Films with (100) faces compared by surface energy and mean nearest-neighbour distance

We calculate the surface energy and mean nearest-neighbour distance of 13 films with (100) faces. We use PBEsol and run the calculations in VASP. The table below shows the results.

```
crystal	crystal structure	film	surface energy (J/m²)	mean nearest-neighbour distance (Å)
Zn2TeSe(100)	Pmn2_1	4.1 Å	0.266	2.419
LaTaSi2O8(100)	I-4m2	10.3 Å	0.505	1.732
PtBi2(100)	I4/mmm	6.8 Å	0.702	2.770
Ag3Sn(100)	Pmmn	9.6 Å	0.754	2.903
BaPd2As2(100)	I4/mmm	8.9 Å	0.764	2.625
HfWO4(100)	Cmmm	6.8 Å	0.845	1.942
LiFeAs(100)	P4/nmm	3.7 Å	1.289	2.397
YSc4N5(100)	I4/m	3.6 Å	1.693	2.093
Co2NiSi6(100)	Immm	5.7 Å	1.903	2.286
RuS2(100)	Pnnm	9.0 Å	2.002	2.194
TaP2(100)	C2/m	3.9 Å	2.499	2.310
Ti2Mo2CN3(100)	Imm2	4.3 Å	2.978	2.044
TiMo5(100)	P2/m	8.2 Å	3.507	2.564
```

TiMo5(100) has the highest surface energy in the table, at 3.507 J/m². Zn2TeSe(100) has the lowest, at 0.266 J/m². We find no clear link between the surface energy and the mean nearest-neighbour distance in these crystals.